Listed below are the net spin moments per atom of 16 crystals that contain vanadium, as calculated using r2SCAN and the VASP code. Structural relaxation had been carried out beforehand using PBE+U. Unlike the other columns, the mean atomic mass is determined by the formula alone and is not a result of the calculations.

| crystal | structure | mean atomic mass (u) | net moment per atom (μB) |
|---|---|---|---|
| BaV3O7 | Pmmn | 37 | 0.27 |
| Li2VAgO4 | Pmn2_1 | 30 | 0.00 |
| Cs2V3CuF12 | C2/m | 39 | 0.11 |
| Sr2VInO5 | Ima2 | 47 | 0.22 |
| CsLaVO4 | P4/nmm | 55 | 0.00 |
| Sr4V3O10 | C2/m | 39 | 0.18 |
| VAgAu2O4 | C2/c | 77 | 0.00 |
| LiVSi2O6 | C2/c | 21 | 0.00 |
| Ba3SrV4O12 | Pmmm | 45 | 0.09 |
| V3Ag2PtO8 | Cmc2_1 | 49 | 0.36 |
| VCdNiO4 | Cmcm | 41 | 0.14 |
| V4Sn2O9F2 | C2/m | 37 | 0.23 |
| KBa2V2O7 | I4mm | 44 | 0.08 |
| NaVFeF7 | Cmcm | 26 | 0.00 |
| VCoOF5 | P3_1 | 28 | 0.38 |
| Ti3VTl2O9 | C2/m | 50 | 0.07 |

The net spin moment per atom and the mean atomic mass appear to be unrelated in this table.

It should be kept in mind that not all of these crystals are necessarily synthesisable. The calculations do not address this, and some of the structures are purely hypothetical.